## Calculated density and volume per atom of elemental crystals

This table covers 15 elemental crystals. For each one it gives the density and volume per atom. We calculated these with PBE+D3(BJ), using the unnamed code.

| crystal | density (g/cm³) | volume per atom (Å³) |
|---|---|---|
| Nb (bcc) | 8.82 | 17.5 |
| Ge (Cmcm) | 6.50 | 18.6 |
| Cu (fcc) | 9.34 | 11.3 |
| Au (hcp) | 18.92 | 17.3 |
| N (P-1) | 0.99 | 23.4 |
| P (black phosphorus) | 2.92 | 17.6 |
| Al (P-1) | 2.82 | 15.9 |
| As (R-3m) | 5.96 | 20.9 |
| V (fcc) | 6.37 | 13.3 |
| Pb (bcc) | 11.43 | 30.1 |
| Si (P-3m1) | 2.26 | 20.6 |
| Al (Amm2) | 2.83 | 15.8 |
| W (Pm-3n) | 19.07 | 16.0 |
| Al (fcc) | 2.83 | 15.8 |
| Ge (I4_1/amd) | 6.50 | 18.6 |

We see no clear link between the volume per atom and the density here. Density equals mean atomic mass divided by volume per atom. The mass is in u and the volume in Å³. Multiplying by 1.6605 gives g/cm³.